### Calculated change in volume per atom and substitution energy of bromine-doped crystals

This table holds 14 bromine-doped crystals. For each one it gives the change in volume per atom and substitution energy, as calculated with MACE-MPA-0+D3(BJ) in MACE 0.3.16.

```
crystal	crystal structure	defect	change in volume (%)	substitution energy (eV)
BeO	P4_2/mnm	Br-doped, cell of 64 atoms	3.130	7.6
La2O3	P-3m1	Br-doped, cell of 45 atoms	2.997	4.4
LiNbO3	R3c	Br-doped, cell of 40 atoms	4.191	2.9
MgZnCdO3	Cm	Br-doped, cell of 24 atoms	6.960	2.5
ZnO	zinc blende	Br-doped, cell of 32 atoms	4.019	2.2
W3MoTe4Se4	P3m1	Br-doped, cell of 36 atoms	0.609	0.6
Al2SeS	R3m	Br-doped, cell of 32 atoms	0.766	0.5
MoTeS	P-3m1	Br-doped, cell of 24 atoms	3.846	0.5
WSnSeS3	P3m1	Br-doped, cell of 24 atoms	1.183	0.4
PtSn2S6	C2/m	Br-doped, cell of 27 atoms	2.198	-0.1
As2S3	P2_1/c	Br-doped, cell of 40 atoms	1.027	-0.2
MnCdTe2	Cm	Br-doped, cell of 32 atoms	-0.259	-0.3
Sb2TeSe2	R3m	Br-doped, cell of 35 atoms	0.663	-0.7
Bi2Te2S	R-3m	Br-doped, cell of 35 atoms	0.233	-0.8
```

Of all crystals here, Br-doped MgZnCdO3 has the largest change in volume per atom. Its value is 6.960 %. The smallest change in volume per atom belongs to Br-doped MnCdTe2, with -0.259 %. As a rule, the change in volume per atom is larger where the substitution energy is higher. The rule does not always hold. Compare Br-doped W3MoTe4Se4 and Br-doped PtSn2S6: substitution energy 0.6 eV and -0.1 eV, change in volume per atom 0.609 % and 2.198 %. Here the crystal with the higher substitution energy has the smaller change in volume per atom, against the trend. The defect energies refer to neutral defects. Atoms that are added or removed come from or go to the pure elements.